Crystals of space group I4/mmm that contain oxygen and their lattice parameter a and band gap

We have now calculated the lattice parameter a and band gap for 9 crystals of space group I4/mmm that contain oxygen, using WC in GPAW 26.7.0, and the results are collected in the table. The mean atomic mass in the table follows from the formula alone, so no calculation was needed for it.

| crystal | a (Å) | band gap (eV) | mean atomic mass (u) |
|---|---|---|---|
| K2Na2Br2O | 5.1835 | 1.2 | 42.85 |
| K4Br2O | 5.1352 | 1.1 | 47.46 |
| Na4Br2O | 4.5075 | 2.0 | 38.25 |
| Bi2TeO2 | 3.9659 | 0.0 | 115.51 |
| Bi2SeO2 | 3.8734 | 0.4 | 105.79 |
| BaO2 | 3.7926 | 2.0 | 56.44 |
| Sr2SiO4 | 3.7049 | 4.2 | 38.19 |
| SiPb2O4 | 3.7041 | 1.4 | 72.35 |
| Sc2SeO2 | 3.5852 | 1.2 | 40.18 |

As a rough rule here, the larger the band gap, the lower the mean atomic mass. The trend does not hold for BaO2 compared with Sc2SeO2. With 2.0 eV against 1.2 eV, BaO2 has the larger band gap, but its mean atomic mass of 56.44 u is higher than that of Sc2SeO2, which is 40.18 u.

Likewise, SiPb2O4 has a larger band gap than K4Br2O (1.4 eV and 1.1 eV), while its mean atomic mass is higher, with 72.35 u for SiPb2O4 and 47.46 u for K4Br2O. The band gap ranges from 0.0 eV for Bi2TeO2 up to 4.2 eV for Sr2SiO4.